**Results for crystals that contain lead: density, mean nearest-neighbour distance and minimum direct gap**

The following table gives the density, mean nearest-neighbour distance and minimum direct gap for 9 crystals that contain lead. The values are results of PBE calculations run in ABINIT. The mean atomic mass is obtained from the formula of each compound and is therefore not an outcome of the calculations.

```json
[
  {"crystal": "PbTe", "structure": "rock salt", "mean atomic mass (u)": 167, "density (g/cm³)": 7.9, "mean nearest-neighbour distance (Å)": 3.283, "minimum direct gap (eV)": 0.834},
  {"crystal": "PbSe", "structure": "P6_3/mmc", "mean atomic mass (u)": 143, "density (g/cm³)": 6.5, "mean nearest-neighbour distance (Å)": 3.007, "minimum direct gap (eV)": 1.183},
  {"crystal": "RbPbI2Br", "structure": "P4/mmm", "mean atomic mass (u)": 125, "density (g/cm³)": 4.3, "mean nearest-neighbour distance (Å)": 3.347, "minimum direct gap (eV)": 1.488},
  {"crystal": "CsPbCl3", "structure": "cubic perovskite", "mean atomic mass (u)": 89, "density (g/cm³)": 3.9, "mean nearest-neighbour distance (Å)": 3.109, "minimum direct gap (eV)": 2.222},
  {"crystal": "HfPbO3", "structure": "cubic perovskite", "mean atomic mass (u)": 87, "density (g/cm³)": 10.0, "mean nearest-neighbour distance (Å)": 2.250, "minimum direct gap (eV)": 2.475},
  {"crystal": "Pb2ClF3", "structure": "R3m", "mean atomic mass (u)": 84, "density (g/cm³)": 6.4, "mean nearest-neighbour distance (Å)": 2.564, "minimum direct gap (eV)": 4.052},
  {"crystal": "BaHf2PbO6", "structure": "P4/mmm", "mean atomic mass (u)": 80, "density (g/cm³)": 9.1, "mean nearest-neighbour distance (Å)": 2.257, "minimum direct gap (eV)": 3.457},
  {"crystal": "ZrTiPb2O6", "structure": "P4/mmm", "mean atomic mass (u)": 65, "density (g/cm³)": 7.9, "mean nearest-neighbour distance (Å)": 2.162, "minimum direct gap (eV)": 1.745},
  {"crystal": "PbTiO3", "structure": "P4mm", "mean atomic mass (u)": 61, "density (g/cm³)": 7.2, "mean nearest-neighbour distance (Å)": 1.990, "minimum direct gap (eV)": 2.893}
]
```

Ordering the crystals by mean nearest-neighbour distance shows that the mean atomic mass mostly follows. Those with a larger mean nearest-neighbour distance usually have a higher mean atomic mass. The trend does not hold for all pairs. The mean nearest-neighbour distance of RbPbI2Br is larger than that of PbTe (3.347 Å against 3.283 Å), but its mean atomic mass is lower (125 u against 167 u).